Calculated minimum direct gap, electron affinity and ionisation energy of films that contain tellurium

For 13 films that contain tellurium, the table gives the minimum direct gap, electron affinity and ionisation energy, as calculated with LDA in SIESTA. Before these calculations, the structures had been relaxed with PBE.

```
crystal               crystal structure    film  minimum direct gap (eV)  electron affinity (eV)  ionisation energy (eV)
Rb2TeCl6(111)                     Fm-3m   6.1 Å                    2.926                     3.6                   6.282
MgCdTe2(11-20)                     P3m1   9.3 Å                    2.009                     3.8                   5.784
Zn3Cd3TeSe3S2(10-10)               P31m  18.9 Å                    1.261                     4.5                   5.728
MgCd2Te3(11-20)                    P3m1   7.0 Å                    1.763                     3.9                   5.619
ZnTe(11-20)                    wurtzite   8.7 Å                    2.104                     3.5                   5.611
Zn5TeSe4(100)                     I-4m2   4.1 Å                    2.241                     3.3                   5.579
ZnCd4Te5(100)                      Imm2   9.2 Å                    1.472                     4.0                   5.435
HgTe(10-10)                      P3_221  15.1 Å                    0.931                     4.5                   5.417
Cd2HgTe2Se(010)                    Imm2   6.9 Å                    1.162                     4.2                   5.366
ZnHg2Te2Se(100)                   I-4m2   6.7 Å                    1.014                     4.3                   5.339
InAuTe2(11-20)                     P3m1   9.3 Å                    1.019                     4.3                   5.142
PtTeSe(11-20)                      P3m1   3.9 Å                    1.001                     4.5                   5.021
SnTe(110)                     rock salt  13.6 Å                    0.457                     4.2                   4.681
```

Range of the minimum direct gap: from 0.457 eV for SnTe(110) to 2.926 eV for Rb2TeCl6(111). In most cases, the crystal with the larger minimum direct gap has the smaller electron affinity. An exception: the minimum direct gap of Zn3Cd3TeSe3S2(10-10) is larger than that of SnTe(110) (1.261 eV against 0.457 eV), but its electron affinity is larger (4.5 eV against 4.2 eV).